**Screening results: elastic constant C12, Young's modulus and mean nearest-neighbour distance for crystals of three elements**

The table below lists the elastic constant C12, Young's modulus and mean nearest-neighbour distance of 12 crystals of three elements, all calculated with PET-MAD-S 1.6 in UPET.

```
crystal,structure,C12 (GPa),Young's modulus (GPa),mean nearest-neighbour distance (Å)
K2Na3I5,I4/mmm,13,22.21,3.2173
Zn4Te3Se,R3m,32,64.49,2.5719
Si2GeSn2,R3m,40,76.69,2.5380
Ge3Sn4C,P-43m,49,79.68,2.4119
Al4AsP3,P-43m,56,112.96,2.3872
LuAgS2,R-3m,63,44.58,2.7178
VGe2B,P3m1,71,83.50,2.1982
Ge3Sn3N8,R3,93,175.64,1.8899
Al6PN5,P3m1,104,230.04,1.9220
WSiGe,P4/nmm,114,358.37,2.5953
Ti3Al11W2,P4mm,130,148.12,2.7167
SrTa3C6,R3m,150,106.05,1.7196
```

SrTa3C6 stands out with the highest elastic constant C12 in the table (150 GPa), and K2Na3I5 has the lowest elastic constant C12 (13 GPa). Crystals with a higher elastic constant C12 mostly have a higher Young's modulus as well, though the trend is not strict. An exception to this trend shows up with SrTa3C6 and Ge3Sn3N8. Although SrTa3C6 has the higher elastic constant C12 of the two (150 GPa against 93 GPa), its Young's modulus is lower, at 106.05 GPa against 175.64 GPa.